The values in the table were obtained from WC calculations in GPAW and cover the band gaps of 8 crystals that contain bismuth. The calculations started from crystal structures that had been relaxed with PBE. The mean atomic mass was derived from the formula of each crystal rather than calculated.

```
crystal            band gap (eV)  mean atomic mass (u)
NaZrTiBiO6 (Cm)             3.08                 46.71
AlBiO3 (R-3c)               2.40                 56.79
BiS2 (C2/m)                 1.05                 91.03
Ag6BiSbSe6 (R3)             0.62                103.70
LiCo6Bi4 (P-6m2)            0.00                108.77
ZrInCuBi (P4/nmm)           0.00                119.64
GaInBi2 (P4/mmm)            0.00                150.63
HgSnBiAs (R3m)              0.00                150.80
```

Crystals with a higher mean atomic mass mostly had a smaller band gap.